Band gap and minimum optical phonon frequency of crystals that contain bromine

Here we look at 9 crystals that contain bromine. For each one, the band gap and minimum optical phonon frequency were computed with PBEsol, using Quantum ESPRESSO 7.5, and the results are collected in the table.

| crystal | band gap (eV) | min. optical phonon at Γ (cm⁻¹) |
|---|---|---|
| NaAgBrCl (R3m) | 2.1 | 73.56 |
| KBrF6 (R-3) | 3.9 | 44.87 |
| RbBrF6 (R-3) | 4.0 | 43.52 |
| NaAgBr2 (P4/mmm) | 0.8 | 34.82 |
| RbTlBr4 (P2_1/c) | 0.9 | 20.05 |
| CsCdI2Br (Pmmm) | 1.3 | 19.30 |
| Cs2Cd2I3Br3 (R-3m) | 0.0 | −27.60 |
| NaBrF6 (R-3) | 3.6 | −67.01 |
| LiBrF6 (R-3) | 3.7 | −104.21 |

Of all the crystals listed, NaAgBrCl has the highest minimum optical phonon frequency and LiBrF6 the lowest minimum optical phonon frequency, with 73.56 cm⁻¹ and −104.21 cm⁻¹. If you look for a link between minimum optical phonon frequency and band gap here, you will not find a clear one. Going down a group for one element does not always move the minimum optical phonon frequency one way, as LiBrF6 −104.21 cm⁻¹, NaBrF6 −67.01 cm⁻¹, KBrF6 44.87 cm⁻¹, RbBrF6 43.52 cm⁻¹ shows.

Look first for negative entries among the phonon frequencies. Each one stands for an imaginary frequency, which shows that this form of the structure is not stable.